**Density of states near the Fermi level and work function for films that contain silicon**

The table holds calculated density of states near the Fermi level and work function. It covers 10 films that contain silicon. The method is MS2, and the program is GPAW 26.7.0. Geometries were taken from a PBE relaxation done beforehand.

| crystal | crystal structure | film | DOS within 0.2 eV of the Fermi level (states/eV per atom) | work function (eV) |
|---|---|---|---|---|
| W2Si3Ge(010) | Amm2 | 9.2 Å | 0.53 | 4.4 |
| ZnSiAsP(11-20) | R3m | 9.7 Å | 0.22 | 4.9 |
| CoPtSiGe(100) | P2_1 | 9.6 Å | 0.53 | 4.7 |
| TiSiN2(11-20) | R-3m | 8.3 Å | 0.34 | 4.3 |
| TiTaSi4(001) | – | 9 Å, Ta at the surface | 0.64 | 4.2 |
| RhSi(001) | P2_1/c | 7.7 Å | 0.36 | 4.7 |
| ZrTiSi2(100) | – | 8 Å, Ti at the surface | 0.51 | 3.7 |
| HfTiSi2(100) | – | 7 Å, Ti at the surface | 0.54 | 3.8 |
| Co2PtIrSi4(001) | – | 9 Å, Pt at the surface | 0.44 | 4.9 |
| TiSi2(001) | – | 9 Å, Ti at the surface | 0.77 | 3.6 |

Where the density of states near the Fermi level is higher, the work function is usually smaller. CoPtSiGe(100) and TiSiN2(11-20) are one exception to this. The density of states near the Fermi level of CoPtSiGe(100) is higher (0.53 states/eV per atom against 0.34 states/eV per atom). Its work function is larger (4.7 eV against 4.3 eV). The mean density of states near the Fermi level is 0.56 states/eV per atom for the 5 crystals that contain titanium. For the remaining crystals it is 0.42 states/eV per atom.